Effective electron mass and minimum direct gap of crystals that contain tin

The table lists the effective electron mass and minimum direct gap of 8 crystals that contain tin, calculated with SCAN in VASP. The calculations were performed on structures relaxed beforehand with PBEsol.

```json
[
  {"crystal": "Si5GeSn2", "structure": "Cmm2", "electron mass (mₑ)": 0.3, "minimum direct gap (eV)": 0.385},
  {"crystal": "BaSn3Pb2O9", "structure": "P4/mmm", "electron mass (mₑ)": 0.2, "minimum direct gap (eV)": 2.330},
  {"crystal": "SiGe2SnO8", "structure": "Cmmm", "electron mass (mₑ)": 0.3, "minimum direct gap (eV)": 2.390},
  {"crystal": "TiSnPb2O6", "structure": "P4mm", "electron mass (mₑ)": 0.8, "minimum direct gap (eV)": 2.453},
  {"crystal": "KLaSn2O6", "structure": "P4/mmm", "electron mass (mₑ)": 0.2, "minimum direct gap (eV)": 2.697},
  {"crystal": "KScSn2O6", "structure": "P4/mmm", "electron mass (mₑ)": 0.3, "minimum direct gap (eV)": 2.839},
  {"crystal": "BaCa2Sn3O9", "structure": "P4/mmm", "electron mass (mₑ)": 0.2, "minimum direct gap (eV)": 2.977},
  {"crystal": "Sr2HfSnO6", "structure": "I4/m", "electron mass (mₑ)": 0.4, "minimum direct gap (eV)": 4.909}
]
```

Neither a rising nor a falling trend of the effective electron mass with the minimum direct gap can be identified in these data. With 4.909 eV, Sr2HfSnO6 has the largest minimum direct gap of all entries, whereas the minimum direct gap of Si5GeSn2, 0.385 eV, is the smallest.